Calculated values of work function and density of states near the Fermi level for 10 films with (110) faces are collected in the table. The calculations used LDA in VASP. All structures come from an earlier relaxation with PBE, a different method.

```
crystal        crystal structure    film  work function (eV)  DOS within 0.2 eV of the Fermi level (states/eV per atom)
NiCu5(110)                  C2/m   9.8 Å                 4.9                                                       0.38
Pd(110)                      fcc   5.6 Å                 5.4                                                       2.55
NiPtSiGe(110)               P4mm   9.5 Å                 5.0                                                       0.27
ZrTaC2(110)               P4/mmm   4.6 Å                 3.4                                                       0.32
V2BC(110)                 P4/mmm   4.2 Å                 4.9                                                       0.62
CuPt(110)                 P4/mmm   3.9 Å                 5.7                                                       1.14
MoB4(110)                   Immm  10.2 Å                 5.3                                                       0.25
NbN(110)             zinc blende  16.8 Å                 4.5                                                       0.48
TiCrN2(110)               P4/mmm   8.4 Å                 3.8                                                       0.63
TiAlNi2(110)             Heusler   4.2 Å                 4.5                                                       1.18
```

Looking at the density of states near the Fermi level alone, the range runs from 0.25 states/eV per atom for MoB4(110) to 2.55 states/eV per atom for Pd(110). No clear link between the work function and the density of states near the Fermi level can be seen here.